Table of density of states near the Fermi level, distance to the site's neighbours and change in volume per atom for point defects in crystals that contain platinum

We ran PBEsol calculations in VASP for 12 point defects in crystals that contain platinum, and the table gives their density of states near the Fermi level, distance to the site's neighbours and change in volume per atom.

| crystal | crystal structure | defect | DOS within 0.4 eV of the Fermi level (states/eV per atom) | mean distance to neighbours (Å) | change in volume (%) |
|---|---|---|---|---|---|
| BaPtP | P2_13 | 25% Te | 0.43 | 2.6803 | 6.9 |
| PdPtSi | C2/m | In-doped, cell of 24 atoms | 0.47 | 2.7452 | 2.5 |
| FeNi5Pt2 | P4/mmm | 10% Pd | 1.22 | 2.6132 | 2.4 |
| Pt4Si3Ge | P2_1/m | 12.5% Ag | 0.29 | 2.7415 | 1.5 |
| Ni2Pt | P-3m1 | 12.5% Al | 1.20 | 2.5893 | 1.1 |
| Pt2SiGe | P2_1/m | 12.5% Zn | 0.30 | 2.7131 | 0.8 |
| Pt3Ru5 | C2 | 8.33% Au | 1.06 | 2.7485 | 0.4 |
| PtRu | P4/mmm | Ir-doped, −1.6% biaxial strain in the (001) plane, cell of 32 atoms | 1.29 | 2.7108 | 0.1 |
| Al8CuPt3 | Cmmm | Ga-doped, cell of 24 atoms | 0.36 | 2.5507 | 0.1 |
| PdPtTeS | Pmm2 | 25% Sb | 0.36 | 2.5503 | 0.0 |
| Fe2CoPt | P-6m2 | 11.1% Al | 1.16 | 2.6320 | −0.8 |
| NiPtSi2 | P4mm | Fe-doped, cell of 32 atoms | 0.23 | 2.3336 | −1.8 |

In this table, the change in volume per atom and the density of states near the Fermi level are not related in any clear way. Averaged over the 4 crystals that contain silicon, the density of states near the Fermi level is 0.32 states/eV per atom, against 0.89 states/eV per atom for the rest.